The following table contains calculated values: the band gap, mean nearest-neighbour distance and density of 16 crystals of space group P6_3/mmc, obtained with MS2 in GPAW.

```
crystal   band gap (eV)  mean nearest-neighbour distance (Å)  density (g/cm³)
RbH               3.637                                2.902             2.20
CsCuCl3           0.000                                2.673             3.74
RbF               5.287                                2.761             3.12
Rh                0.000                                2.685            12.48
GaCuS2            0.805                                2.221             4.24
NaBeSb            1.238                                2.701             3.73
Nb2SiS            0.000                                2.534             6.35
NaBeBi            0.973                                2.767             5.47
Zr3Al3C5          0.000                                2.140             5.17
NaBeAs            1.705                                2.509             3.18
NaBeP             1.894                                2.426             2.06
CsCuBr3           0.000                                2.825             4.68
GaCuO2            0.760                                1.896             6.17
LiBC              1.163                                1.842             2.16
Si                0.886                                2.350             2.32
CsCl              5.080                                3.413             2.66
```

Consider the series NaBeP 1.894 eV, NaBeAs 1.705 eV, NaBeSb 1.238 eV, NaBeBi 0.973 eV. Only one element differs from step to step, each time the next one down its group, and the band gap becomes smaller at each step. On the whole, the crystals with the larger band gap are those with the lower density. Not every pair follows this pattern. For RbF the band gap is 5.287 eV and for LiBC it is 1.163 eV, so RbF has the larger band gap, yet the density of RbF, 3.12 g/cm³, is higher than the 2.16 g/cm³ of LiBC.